Using HSE12s+SOC in the unnamed code, the volumes per atom were calculated for 8 crystals of two elements, and these values make up the table below. The mean atomic mass in the table is not a result of the calculations, since it follows directly from the chemical formula.

| crystal | structure | mean atomic mass (u) | volume per atom (Å³) |
|---|---|---|---|
| MoN | P6_3mc | 55.0 | 9.743 |
| MoC | NiAs type | 54.0 | 10.160 |
| TiSi2 | Cmcm | 34.7 | 13.934 |
| MoP | NiAs type | 63.5 | 14.023 |
| TaSi2 | Cmcm | 79.0 | 14.801 |
| MoAs | NiAs type | 85.4 | 15.695 |
| ZrSi2 | Cmcm | 49.1 | 16.517 |
| ScSi2 | Cmcm | 33.7 | 16.641 |

At 16.641 Å³, the volume per atom of ScSi2 is the largest in the table, whereas MoN has the smallest volume per atom, with 9.743 Å³. The volume per atom does not follow the mean atomic mass in any obvious pattern across this set of crystals.